**Change in volume per atom and distance to the site's neighbours for point defects in crystals that contain cadmium**

This page collects calculated change in volume per atom and distance to the site's neighbours for 14 point defects in crystals that contain cadmium. The calculations used PBEsol as implemented in VASP.

| crystal | crystal structure | defect | change in volume (%) | mean distance to neighbours (Å) |
|---|---|---|---|---|
| CdHgTeSe | Pmm2 | 12.5% Br | 0.814 | 2.98 |
| Cd | hcp | Au-doped, cell of 36 atoms | -1.087 | 3.05 |
| MgCdS2 | P4/mmm | I-doped, cell of 32 atoms | 3.286 | 2.90 |
| Cd8SeS7 | Cmmm | As-doped, cell of 32 atoms | 0.730 | 2.75 |
| Cd2SeS | P3m1 | As-doped, cell of 36 atoms | -0.182 | 2.57 |
| HgCdTe2 | Cm | In-doped, cell of 36 atoms | 1.067 | 2.85 |
| Zn2CdTeS2 | P3m1 | Cl-doped, cell of 36 atoms | 2.275 | 2.73 |
| CdGeO3 | R-3c | Sb-doped, cell of 40 atoms | 3.528 | 2.02 |
| CdPbS2 | R-3m | Bi-doped, cell of 28 atoms | -0.068 | 2.85 |
| CdCu2SnTe4 | I-42m | Pd-doped, cell of 32 atoms | 0.417 | 2.61 |
| ZnCdSe2 | P-4m2 | Al-doped, cell of 32 atoms | 1.406 | 2.44 |
| CdTe | zinc blende | W-doped, cell of 32 atoms | -0.606 | 2.61 |
| CdSnSb2 | I-42d | 25% In, +0.75% biaxial strain in the (001) plane | -0.303 | 2.81 |
| Cd2TeSe | Pmn2_1 | 12.5% I | 1.347 | 3.02 |

The distance to the site's neighbours is largest for Au-doped Cd and smallest for Sb-doped CdGeO3, with values of 3.05 Å and 2.02 Å. In this set, the distance to the site's neighbours does not follow the change in volume per atom in any clear way.